This table collects calculated change in volume per atom and distance to the site's neighbours for 6 lead-doped crystals, obtained with N12 in VASP.

| crystal | crystal structure | defect | change in volume (%) | mean distance to neighbours (Å) |
|---|---|---|---|---|
| AlAgO2 | P6_3/mmc | Pb-doped, cell of 32 atoms | 6.91 | 2.1452 |
| Mg2C | antifluorite | Pb-doped, cell of 48 atoms | 2.94 | 2.5586 |
| Ti2AlN | P6_3/mmc | Pb-doped, cell of 32 atoms | 3.44 | 2.6846 |
| Al5InSb3As3 | P3m1 | Pb-doped, cell of 48 atoms | 1.07 | 2.7518 |
| CdS | zinc blende | Pb-doped, cell of 32 atoms | 2.19 | 2.7821 |
| Ta2GaC | P6_3/mmc | Pb-doped, cell of 32 atoms | 1.76 | 2.9940 |

The distance to the site's neighbours of Pb-doped Ta2GaC, 2.9940 Å, is the largest value in the table, and that of Pb-doped AlAgO2, 2.1452 Å, is the smallest. Crystals with a larger change in volume per atom mostly have a smaller distance to the site's neighbours. The tendency does not hold for Pb-doped Ti2AlN and Pb-doped Mg2C. Although the change in volume per atom of Pb-doped Ti2AlN is larger (3.44 % against 2.94 %), its distance to the site's neighbours is larger (2.6846 Å against 2.5586 Å). For the 3 crystals that contain aluminium, the mean distance to the site's neighbours comes to 2.5272 Å. The remaining crystals have a mean of 2.7782 Å.